# Values of density and volume per atom for crystals of three elements

Calculations with PBE in the unnamed plane-wave code gave density and volume per atom for 13 crystals of three elements. The table collects the results. The mean atomic mass is not a calculated result. It follows from the formula.

```
crystal,structure,density (g/cm³),volume per atom (Å³),mean atomic mass (u)
FeNi6Pt,Cmcm,10.697,11.7,75
Ru6WMo,P-6m2,12.888,14.3,111
NiPtSi2,P2_1/m,9.297,13.8,77
ZrHfSi2,Pmc2_1,7.750,17.5,81
Nb3Co8Mo,P-4m2,9.313,12.6,71
CuPd5Sn2,Pmm2,10.707,16.1,104
BiPO4,I4_1/amd,6.208,13.5,51
TaMoN2,P-3m1,12.067,10.5,76
GaB5Sb6,Cm,5.920,20.0,71
NiCu2Rh,Pmm2,9.710,12.3,72
GaAlAs2,P3m1,4.337,23.6,62
TaSi5C6,Pm,4.878,11.2,33
TiCo6Ge6,P6/mmm,8.232,13.0,64
```

Crystals with a higher mean atomic mass mostly have a higher density as well. The rule has exceptions. The tendency fails for ZrHfSi2 and NiCu2Rh. The mean atomic mass is 81 u for ZrHfSi2 and 72 u for NiCu2Rh. The density is 7.750 g/cm³ for ZrHfSi2 and 9.710 g/cm³ for NiCu2Rh, so that of ZrHfSi2 is lower.

ZrHfSi2 has the heavier atoms of the two. It is still the less dense one. Its atoms take up more room, at 17.5 Å³ per atom against 12.3 Å³ for NiCu2Rh. Density is the mean atomic mass divided by the volume per atom, so this explains the difference. NiPtSi2 and FeNi6Pt likewise run against the tendency. The mean atomic mass of NiPtSi2, 77 u, is higher than that of FeNi6Pt, 75 u. The density of NiPtSi2, 9.297 g/cm³, is still lower than that of FeNi6Pt, 10.697 g/cm³. Each atom of NiPtSi2 occupies 13.8 Å³. Each atom of FeNi6Pt occupies 11.7 Å³. This is why NiPtSi2 is less dense, even with heavier atoms. Density is the mean atomic mass divided by the volume per atom.